The minimum direct gaps of 11 crystals that contain magnesium in this table come from PBE calculations in FLEUR. Structures had been relaxed with r2SCAN before these calculations. Mean atomic mass is fixed by the formula, so it is not a result of these calculations.

| crystal | structure | mean atomic mass (u) | minimum direct gap (eV) |
|---|---|---|---|
| MgO | rock salt | 20 | 4.9 |
| Mg6WTeO12 | R-3 | 32 | 3.6 |
| MgS | zinc blende | 28 | 3.5 |
| Mg6TeSeO12 | R-3 | 27 | 3.1 |
| LaLuMgO4 | I4mm | 57 | 3.0 |
| Mg5ZnO6 | P-6m2 | 24 | 3.0 |
| La2MgO4 | I4/mmm | 52 | 2.6 |
| MgTe | rock salt | 76 | 2.2 |
| MgTe | NiAs type | 76 | 1.9 |
| MgPb2SeS2 | I4/mmm | 97 | 1.3 |
| MgZn3Te4 | Amm2 | 91 | 1.3 |

Crystals with a higher mean atomic mass mostly have a smaller minimum direct gap. An exception: Mg6WTeO12 has a higher mean atomic mass than Mg5ZnO6 (32 u against 24 u), while its minimum direct gap is larger (3.6 eV against 3.0 eV). Among the 6 crystals that contain oxygen, the mean minimum direct gap is 3.4 eV. Among the others it is 2.0 eV.

Not every crystal here is known to be makeable. Calculations of this kind cannot settle that, and some of these crystals exist only on paper.